**Table of maximum atomic spin moments for crystals of four elements**

We calculate the maximum atomic spin moments of 19 crystals of four elements. We use AM05 and run the calculations in Quantum ESPRESSO 7.5. The table below shows the results. PBEsol provides the relaxed structures. The calculations here start from them. We list the mean atomic mass for comparison. It comes from the formula, not from the calculations.

```
crystal     structure  max. spin moment of an atom (μB)  mean atomic mass (u)
MnIn4FeO8       F-43m                             3.934                  49.9
Al2Co2NiCu      P-4m2                             1.684                  49.0
TiNb2VO8         Pmmm                             1.089                  34.4
TiNb2VSe8        C2/m                             1.195                  76.4
MnZnCdSe3        Imm2                             4.141                  78.3
FeRuBi2O6          R3                             3.379                  67.1
Co2Cu2PtIr       P3m1                             1.824                 105.4
Ba2IrBiO6       Fm-3m                             0.001                  77.2
NbCrCN         P4/mmm                             2.011                  42.7
HfTiV2O8           P2                             0.818                  38.0
Fe2RuBiO6          R3                             3.367                  51.8
TiFe2PbO6          R3                             3.458                  46.3
MnZnCdS3         Imm2                             4.046                  54.8
La2ScFeSe6      Fm-3m                             0.877                  85.2
Fe2CoNiB4          Pm                             0.678                  34.1
Al6CoPtRh4     P4/mmm                             0.115                  69.0
Al2Co2NiPt      P-4m2                             1.862                  70.9
Ba2SrIrO6       Fm-3m                             1.015                  65.0
HfV2MoO8           P2                             1.046                  42.0
```

In this table the maximum atomic spin moment and the mean atomic mass show no clear relation.